For 12 crystals that contain sulfur, we calculated the density and volume per atom with PBE, using VASP. The results are collected in the table that follows. One column is different in kind: the mean atomic mass is simply worked out from the formula of each crystal.

\begin{tabular}{lrrr}
\hline
crystal & mean atomic mass (u) & density (g/cm³) & volume per atom (Å³) \\
\hline
SrLuS2 (R-3m) & 82 & 5.882 & 23.06 \\
Sn3S5 (P4/mmm) & 65 & 5.141 & 20.85 \\
BaS (CsCl type) & 85 & 4.865 & 28.91 \\
EuYS3 (cubic perovskite) & 67 & 4.031 & 27.77 \\
MgPtS3 (P4mm) & 63 & 3.890 & 26.94 \\
CdS2O2 (P-3m1) & 42 & 3.826 & 18.10 \\
V3MoS8 (R-3m) & 42 & 3.621 & 19.31 \\
BaS (P2\_1/m) & 85 & 3.451 & 40.75 \\
MgCdS4 (I4/mmm) & 44 & 3.147 & 23.30 \\
Mg2SO (P4/mmm) & 24 & 2.846 & 14.10 \\
SbS3 (ReO3 type) & 54 & 2.796 & 32.36 \\
Be3S2 (Imm2) & 18 & 1.884 & 16.07 \\
\hline
\end{tabular}

- Crystals with a higher mean atomic mass tend to have a higher density as well.
- The tendency does not hold everywhere. Compared with Sn3S5, BaS (P2_1/m) has a higher mean atomic mass (85 u against 65 u) but a lower density (3.451 g/cm³ against 5.141 g/cm³).
- Why is BaS (P2_1/m) less dense than Sn3S5 despite its heavier atoms? The difference in volume per atom, 40.75 Å³ against 20.85 Å³, accounts for it fully.
- Another case of this kind involves SbS3 and CdS2O2. With a higher mean atomic mass of 54 u against 42 u for CdS2O2, SbS3 might be expected to follow the tendency, yet its density of 2.796 g/cm³ is lower than the 3.826 g/cm³ found for CdS2O2.
- At first it may seem odd that SbS3 is less dense than CdS2O2 while having the heavier atoms. The reason is that each atom takes up more room, 32.36 Å³ compared with 18.10 Å³, and that more than offsets the extra mass.

As a rule, PBE overestimates volumes slightly, which makes the calculated densities slightly too low.